### Table of electron affinity, band gap and ionisation energy for films that contain sulfur

This data set holds 15 films that contain sulfur with their electron affinity, band gap and ionisation energy, all calculated with LDA using VASP. The crystal structures had been relaxed with PBEsol before these calculations.

```
crystal,crystal structure,film,electron affinity (eV),band gap (eV),ionisation energy (eV)
LaAgSO(100),P4/nmm,8.1 Å,3.13,1.17,4.30
SrCu2S2(101),I4/mmm,10.7 Å,4.09,0.63,4.72
NaBiS2(11-20),R-3m,6.0 Å,4.28,0.45,4.73
Ge5Te2Se2S(010),Cm,8.0 Å,4.46,0.48,4.93
GeSnSeS(11-20),R3m,4.0 Å,4.01,1.02,5.03
Ir2SbAsS2(001),P2_1,17.7 Å,4.81,0.38,5.20
ThS2(001),Pnma,12.8 Å,3.90,1.46,5.36
K3Ag2Bi5S10(11-20),–,"10 Å, Ag at the surface",4.86,0.68,5.54
Hg2SeS(11-20),P3m1,4.3 Å,4.33,1.39,5.72
InS(001),Pnnm,7.9 Å,4.58,1.16,5.75
ZnCd2SeS2(100),I-4m2,6.1 Å,4.37,1.44,5.81
Na3AsS4(001),I-43m,17.5 Å,4.61,1.49,6.10
Zn2SeS(11-20),P3m1,3.9 Å,3.49,2.85,6.35
LiGaS2(010),Pna2_1,15.8 Å,3.77,2.77,6.54
Si3SO5(110),–,"11 Å, S at the surface",4.38,2.84,7.22
```

Zn2SeS(11-20) came out with the largest band gap (2.85 eV), while Ir2SbAsS2(001) had the smallest (0.38 eV). A higher ionisation energy tended to go with a larger band gap in this table. Ir2SbAsS2(001) and LaAgSO(100) did not fit this. The ionisation energy of Ir2SbAsS2(001) was higher (5.20 eV against 4.30 eV), but its band gap, 0.38 eV, was smaller than the 1.17 eV of LaAgSO(100).